For 8 crystals of space group Pmmn, the formation energy and minimum direct gap were calculated with PBEsol using Quantum ESPRESSO 7.5, and the results are collected in the table below.

| crystal | formation energy (eV/atom) | minimum direct gap (eV) |
|---|---|---|
| Al2GaN3 | -0.964 | 2.70 |
| ZrHfSe4 | -1.079 | 0.17 |
| ZrHfS4 | -1.411 | 0.68 |
| Ta3AgO8 | -2.492 | 1.50 |
| LiTa3O8 | -2.773 | 3.09 |
| NaTa3O8 | -2.780 | 3.17 |
| KTa3O8 | -2.812 | 3.24 |
| Ca2Mg2OF6 | -3.520 | 4.65 |

Al2GaN3 tops the table for formation energy with -0.964 eV/atom, while Ca2Mg2OF6 comes last with -3.520 eV/atom. There is a broad tendency for a larger minimum direct gap to go with a lower formation energy. Compare Al2GaN3 with ZrHfS4: the former has the larger minimum direct gap, at 2.70 eV against 0.68 eV, but its formation energy of -0.964 eV/atom is higher than the -1.411 eV/atom of ZrHfS4. Averaged over the 5 crystals that contain oxygen, the formation energy is -2.875 eV/atom. The remaining crystals average -1.151 eV/atom.